### Density, mean nearest-neighbour distance and minimum direct gap of crystals that contain zirconium

We calculated the density, mean nearest-neighbour distance and minimum direct gap of 15 crystals that contain zirconium with PBE+D3(BJ). The runs were done in VASP 6.6.1. The table shows the results. The calculations do not give the mean atomic mass. The formula does.

| crystal | density (g/cm³) | mean atomic mass (u) | mean nearest-neighbour distance (Å) | minimum direct gap (eV) |
|---|---|---|---|---|
| ZrHfCl8 (P2) | 3.35 | 55.33 | 2.39 | 3.6 |
| Zr2Br5Cl3 (P1) | 3.71 | 68.83 | 2.49 | 2.8 |
| ZrS2 (Pa-3) | 4.16 | 51.78 | 2.57 | 0.4 |
| ZrSn3S8 (C2/m) | 4.34 | 58.65 | 2.57 | 0.7 |
| ZrHfS4 (P2_1/m) | 5.09 | 66.33 | 2.54 | 0.9 |
| ZrHfI8 (P2) | 5.37 | 128.49 | 2.77 | 1.9 |
| ZrPtS4 (C2/m) | 5.71 | 69.09 | 2.45 | 0.7 |
| ZrHf2SeS5 (Cm) | 5.74 | 76.39 | 2.55 | 0.9 |
| ZrHf4S10 (C2/m) | 5.78 | 75.05 | 2.54 | 0.9 |
| BaZrI2O2 (P4mm) | 5.80 | 85.73 | 2.63 | 1.8 |
| ZrSn3Se8 (P-3m1) | 5.89 | 89.93 | 2.71 | 0.8 |
| ZrHfSe2S2 (P2/m) | 5.90 | 81.96 | 2.58 | 0.6 |
| ZrHfTi2O8 (Pmm2) | 6.50 | 41.12 | 1.98 | 2.3 |
| ZrHfO4 (P-3m1) | 6.59 | 55.62 | 2.11 | 4.4 |
| ZrHfGe2O8 (Pmm2) | 7.04 | 45.25 | 1.95 | 1.1 |

The mean nearest-neighbour distance is largest for ZrHfI8 (2.77 Å) and smallest for ZrHfGe2O8 (1.95 Å). Crystals with a larger mean nearest-neighbour distance mostly have a higher mean atomic mass.

Compare ZrS2 and ZrPtS4. ZrS2 has a larger mean nearest-neighbour distance, 2.57 Å against 2.45 Å. Yet its mean atomic mass is lower, 51.78 u against 69.09 u. Compare also ZrSn3S8 with ZrHf4S10. ZrSn3S8 has the larger mean nearest-neighbour distance of the two (2.57 Å and 2.54 Å). Even so, the mean atomic mass of ZrSn3S8 is lower: 58.65 u, against 75.05 u for ZrHf4S10.